For 18 crystals of two elements we calculated the minimum direct gap, elastic constant C13 and elastic constant C11 with r2SCAN, running the unnamed code, and the results are summarised below.

| crystal | minimum direct gap (eV) | C13 (GPa) | C11 (GPa) |
|---|---|---|---|
| CdTe (R3m) | 1.2 | 26.8 | 60.0 |
| GeO2 (P3_121) | 4.3 | 25.3 | 62.4 |
| Mg3Bi2 (P-3m1) | 0.4 | 19.8 | 70.8 |
| Mg3Sb2 (P-3m1) | 1.8 | 21.4 | 81.9 |
| CdS (P6_3mc) | 1.6 | 43.7 | 84.9 |
| GeTe (R3m) | 0.9 | 17.4 | 92.0 |
| AcN (wurtzite) | 1.0 | 69.8 | 110.1 |
| LaN (wurtzite) | 1.8 | 80.5 | 130.7 |
| GaAs (wurtzite) | 1.0 | 27.9 | 141.3 |
| Si3Ge (P-4m2) | 0.8 | 56.9 | 187.4 |
| Y2O3 (R-3c) | 5.2 | 94.9 | 271.5 |
| TiO2 (P4_2/mnm) | 2.2 | 165.3 | 291.4 |
| In2O3 (R-3c) | 1.8 | 119.3 | 298.9 |
| Ge3N4 (P6_3/m) | 2.7 | 97.5 | 319.4 |
| Sc2O3 (R-3c) | 4.9 | 118.9 | 333.9 |
| CO2 (I-42d) | 9.0 | 132.5 | 335.6 |
| Rh2O3 (R-3c) | 1.2 | 196.4 | 388.6 |
| SiC7 (P3m1) | 3.8 | 65.5 | 832.9 |

The elastic constant C13 generally follows the elastic constant C11: where one is higher, the other is usually higher. The tendency does not hold for SiC7 against TiO2: the elastic constant C11 is higher for SiC7 (832.9 GPa against 291.4 GPa), whereas its elastic constant C13 is lower (65.5 GPa against 165.3 GPa). Of these crystals, Rh2O3 has the highest elastic constant C13, at 196.4 GPa, whilst GeTe has the lowest elastic constant C13, at 17.4 GPa. The 7 crystals that contain oxygen have a mean elastic constant C13 of 121.8 GPa, against 47.9 GPa for the rest.